Table of maximum atomic spin moment and density of states near the Fermi level for point defects in crystals that contain boron

VASP was used with PBE to calculate the maximum atomic spin moment and density of states near the Fermi level of 12 point defects in crystals that contain boron. The table gives the results.

```
crystal,crystal structure,defect,max. spin moment of an atom (μB),DOS within 0.4 eV of the Fermi level (states/eV per atom)
Ti3Co20B6,Fm-3m,"Co interstitial, cell of 30 atoms",1.57,1.06
Zr2Co21B6,Fm-3m,"O interstitial, cell of 30 atoms",1.50,1.03
Fe3CoB4,Pm,25% P,0.79,0.72
Fe3CoB2,Fmm2,"Co-on-Fe antisite (next to 4 B, 4 Co and 7 Fe), cell of 36 atoms",2.04,0.80
FeNiB2,Pmn2_1,25% Mn,1.23,0.52
Mn2Co21B6,Fm-3m,"Co vacancy (12-fold site), cell of 28 atoms",2.84,1.12
ZrAlB4,Pmmm,"V-doped, +1% biaxial strain in the (001) plane, cell of 24 atoms",0.22,0.21
AlBSbAs,R3m,"As vacancy, cell of 27 atoms",0.24,0.18
Co23B6,Fm-3m,"B vacancy, cell of 28 atoms",1.92,1.15
Co2B,I4/mcm,"Cl-doped, cell of 24 atoms",1.03,1.06
Zr2CrB2,P4/mbm,"Hf-doped, cell of 30 atoms",1.09,0.69
W2B,I4/mcm,"Fe-doped, −2% biaxial strain in the (001) plane, cell of 24 atoms",1.36,0.54
```

The density of states near the Fermi level ranges from 0.18 states/eV per atom for the As vacancy in AlBSbAs to 1.15 states/eV per atom for the B vacancy in Co23B6. Where the density of states near the Fermi level is higher, the maximum atomic spin moment is mostly larger too.

Check Fe3CoB4 with 25% P and FeNiB2 with 25% Mn for yourself. Fe3CoB4 with 25% P has the higher density of states near the Fermi level (0.72 states/eV per atom, against 0.52 states/eV per atom for FeNiB2 with 25% Mn), yet its maximum atomic spin moment (0.79 μB) is smaller than that of FeNiB2 with 25% Mn (1.23 μB). The crystals that contain cobalt number 7. They have a mean density of states near the Fermi level of 0.99 states/eV per atom. For the rest it is 0.43 states/eV per atom.